The following table holds calculated values. It gives the bulk modulus and Young's modulus for 12 crystals of space group C2/m that contain nitrogen. The calculations used PET-MAD-S 1.6 in UPET 0.3.1. Mean atomic mass comes directly from the formula. The calculations do not produce it.

| crystal | mean atomic mass (u) | bulk modulus (GPa) | Young's modulus (GPa) |
|---|---|---|---|
| La5PN4 | 78.16 | 95.49 | 136.2 |
| Li2Pd2PtSN8 | 40.42 | 125.87 | 144.0 |
| Li2PdPt2SN8 | 46.76 | 135.23 | 154.1 |
| Y6AlInN8 | 49.21 | 159.02 | 234.3 |
| Hf3Ti2N5 | 70.12 | 228.77 | 347.5 |
| Zr2Ti3N5 | 39.61 | 234.25 | 355.2 |
| ZrTaN2 | 75.05 | 236.45 | 432.5 |
| ZrTaNbN3 | 67.85 | 238.10 | 240.9 |
| Ti5SnN6 | 36.84 | 255.39 | 407.9 |
| Ti3CN2 | 30.60 | 255.43 | 413.3 |
| Ti2NbVN4 | 36.95 | 269.23 | 362.2 |
| WMoN2 | 76.95 | 324.11 | 449.6 |

In most cases, the crystal with the higher bulk modulus also has the higher Young's modulus. Ti2NbVN4 and ZrTaN2 go against this tendency. The bulk modulus of Ti2NbVN4 is higher, at 269.23 GPa against 236.45 GPa. Yet its Young's modulus is lower, at 362.2 GPa against 432.5 GPa. Among these crystals, the Young's modulus is highest for WMoN2 (449.6 GPa). It is lowest for La5PN4 (136.2 GPa). In bulk modulus, ZrTaN2 and ZrTaNbN3 hardly differ (236.45 GPa and 238.10 GPa). In Young's modulus they differ clearly (432.5 GPa and 240.9 GPa).